Table 1 gives calculated values of density, formation energy and mean nearest-neighbour distance for 8 crystals of space group Aem2. The calculations used PBEsol and were run in VASP 6.6.1.

| crystal | density (g/cm³) | formation energy (eV/atom) | mean nearest-neighbour distance (Å) |
|---|---|---|---|
| InH3NF3 | 3.59 | -1.546 | 1.53 |
| LaMgAlO4 | 4.64 | -2.974 | 1.90 |
| Cu2ZnSnS4 | 4.65 | -0.415 | 2.28 |
| La2TeSO2 | 6.26 | -2.591 | 2.42 |
| InAgS2 | 4.97 | -0.393 | 2.45 |
| Mo2Si3Ge | 7.05 | -0.493 | 2.59 |
| Hf3TaSiGe | 12.75 | -0.698 | 2.68 |
| MgAg2SnTe4 | 5.52 | -0.256 | 2.75 |

In most cases, a higher density goes with a larger mean nearest-neighbour distance. One exception concerns Mo2Si3Ge and MgAg2SnTe4. Of the two, Mo2Si3Ge has the higher density, at 7.05 g/cm³ compared with 5.52 g/cm³. Its mean nearest-neighbour distance of 2.59 Å is nevertheless smaller than the 2.75 Å found for MgAg2SnTe4. The density ranges from 3.59 g/cm³ for InH3NF3 to 12.75 g/cm³ for Hf3TaSiGe.